Results for Poisson's ratio, shear modulus and Debye temperature of crystals that contain copper

This table contains 11 crystals that contain copper. Their Poisson's ratio, shear modulus and Debye temperature were computed in SevenNet with SevenNet-0.

```
crystal             Poisson's ratio  shear modulus (GPa)  elastic Debye temperature (K)
In2CuAu (Cmmm)                0.412                   13                         144.94
ThRbCuS3 (Cmcm)               0.315                   12                         173.30
Nb2CuRu (Cmmm)                0.414                   29                         238.52
Na2CuW2O8 (P-1)               0.299                   26                         295.03
CdCu2SiO4 (Pmn2_1)            0.386                   24                         301.14
Sr2CuTeO6 (I4/m)              0.381                   28                         312.45
Al5NiCu4 (C2/m)               0.374                   30                         330.04
CoNi2Cu (Pmm2)                0.360                   59                         384.64
Al3CoCu (P3m1)                0.349                   41                         404.08
AlCoCu (P3m1)                 0.337                   54                         410.01
CuScO2 (R-3m)                 0.352                   43                         440.33
```

The shear modulus ranges from 12 GPa for ThRbCuS3 to 59 GPa for CoNi2Cu. Where the Debye temperature is higher, the shear modulus is mostly higher too.

This tendency is not followed by CdCu2SiO4 and Nb2CuRu. Although CdCu2SiO4 has the higher Debye temperature (301.14 K, compared with 238.52 K for Nb2CuRu), its shear modulus of 24 GPa is lower than the 29 GPa of Nb2CuRu. A deviation of the same kind is observed for CuScO2 relative to CoNi2Cu. The Debye temperature of CuScO2 is higher, at 440.33 K against 384.64 K, but a lower shear modulus is obtained for it (43 GPa against 59 GPa). Among the crystals, 3 contain cobalt. Their mean shear modulus is 51 GPa, against 26 GPa for the remainder.

Whether every one of these crystals can be made cannot be determined from such calculations. Some are known only on paper.